Calculations with WC in SIESTA give the densities of states near the Fermi level shown here. The set holds 15 crystals that contain lanthanum. Before these calculations, the crystal structures had been relaxed with another method, PBEsol. One column is different. The mean atomic mass comes from the formula, not from the calculations.

| crystal | structure | mean atomic mass (u) | DOS within 0.2 eV of the Fermi level (states/eV per atom) |
|---|---|---|---|
| La2MnSiO6 | P4/mmm | 45.68 | 0.222 |
| La2ScTiO6 | Pm | 46.66 | 0.242 |
| La2AlFeO6 | P4/mmm | 45.66 | 0.253 |
| La2MoN2O2 | P-6m2 | 61.97 | 0.274 |
| KLaHfRuO6 | F-43m | 55.36 | 0.290 |
| LaAl2Ge2 | P-3m1 | 67.63 | 0.360 |
| LaNiAsO | P4/nmm | 72.13 | 0.415 |
| LaMnRuSi2 | I-4m2 | 70.22 | 0.421 |
| LaNiPtSi2 | I4mm | 89.77 | 0.435 |
| LaFeO3 | cubic perovskite | 48.55 | 0.453 |
| LaCd2Ge2 | P-3m1 | 101.80 | 0.460 |
| LaMg2Ge2 | P-3m1 | 66.56 | 0.530 |
| LaSi2Ge2 | P-3m1 | 68.07 | 0.533 |
| La2NbCoS6 | P4/mmm | 62.20 | 0.618 |
| La2CoCuSb4 | P-4m2 | 110.92 | 0.668 |

The highest density of states near the Fermi level belongs to La2CoCuSb4 (0.668 states/eV per atom). The lowest density of states near the Fermi level belongs to La2MnSiO6 (0.222 states/eV per atom). There is a tendency here. Crystals with a higher mean atomic mass mostly show a higher density of states near the Fermi level too. One exception is LaNiAsO compared with La2NbCoS6. The mean atomic mass of LaNiAsO is higher (72.13 u against 62.20 u). Its density of states near the Fermi level, 0.415 states/eV per atom, is still lower than the 0.618 states/eV per atom of La2NbCoS6. Of the crystals listed, 7 contain oxygen. On average their density of states near the Fermi level is 0.307 states/eV per atom, against 0.503 states/eV per atom for the rest.